### Calculated density and minimum direct gap of crystals of four elements

The density and minimum direct gap listed here for 6 crystals of four elements are calculated values (rev-vdW-DF2, VASP). Unlike the other columns, the mean atomic mass is fixed by the formula alone.

<table>
<tr><th>crystal</th><th>structure</th><th>density (g/cm³)</th><th>mean atomic mass (u)</th><th>minimum direct gap (eV)</th></tr>
<tr><td>Pb8Te3Se4S</td><td>Pm</td><td>7.955</td><td>149.3</td><td>0.3</td></tr>
<tr><td>Sn8Te2Se5S</td><td>Pm</td><td>5.951</td><td>102.0</td><td>0.7</td></tr>
<tr><td>AlBAsN</td><td>Amm2</td><td>3.196</td><td>31.7</td><td>2.2</td></tr>
<tr><td>SnPb2TeSe2</td><td>P3m1</td><td>7.476</td><td>136.4</td><td>0.2</td></tr>
<tr><td>NbSn2SbO6</td><td>Pmm2</td><td>5.702</td><td>54.8</td><td>1.2</td></tr>
<tr><td>W2Mo2TeSe7</td><td>P3m1</td><td>8.128</td><td>103.3</td><td>0.9</td></tr>
</table>

Crystals with a larger minimum direct gap tend to have a lower mean atomic mass. An exception: Pb8Te3Se4S has a larger minimum direct gap than SnPb2TeSe2 (0.3 eV against 0.2 eV), yet its mean atomic mass is higher (149.3 u against 136.4 u).